Calculated band gap, Young's modulus and Debye temperature for crystals that contain boron

The table below lists band gap, Young's modulus and Debye temperature for 10 crystals that contain boron, all calculated with PBEsol in Quantum ESPRESSO.

| crystal | band gap (eV) | Young's modulus (GPa) | elastic Debye temperature (K) |
|---|---|---|---|
| BN (zinc blende) | 4.35 | 872.0 | 1901 |
| BPS4 (I-4) | 2.19 | 68.1 | 414 |
| Al3BP4 (P-43m) | 1.00 | 146.1 | 610 |
| BSb (zinc blende) | 0.66 | 203.9 | 470 |
| AlB2As3 (I-4m2) | 0.46 | 184.2 | 525 |
| Al3BP2N2 (P-4m2) | 0.24 | 231.3 | 793 |
| HfTiB4 (Pmmm) | 0.00 | 581.7 | 876 |
| ZrV2B6 (R-3m) | 0.00 | 529.2 | 1020 |
| Hf2TiB6 (R-3m) | 0.00 | 576.5 | 812 |
| Ti3AlB (Pm-3m) | 0.00 | 251.5 | 683 |

For Young's modulus, the range runs from 68.1 GPa for BPS4 up to 872.0 GPa for BN. In most cases a higher Debye temperature goes along with a higher Young's modulus. Al3BP4 and BSb are a case where it does not hold. Al3BP4 has 610 K for Debye temperature and BSb has 470 K, yet the Young's modulus of Al3BP4 is lower, at 146.1 GPa against 203.9 GPa. The 3 crystals that contain phosphorus have a mean Young's modulus of 148.5 GPa, against 457.0 GPa for the rest.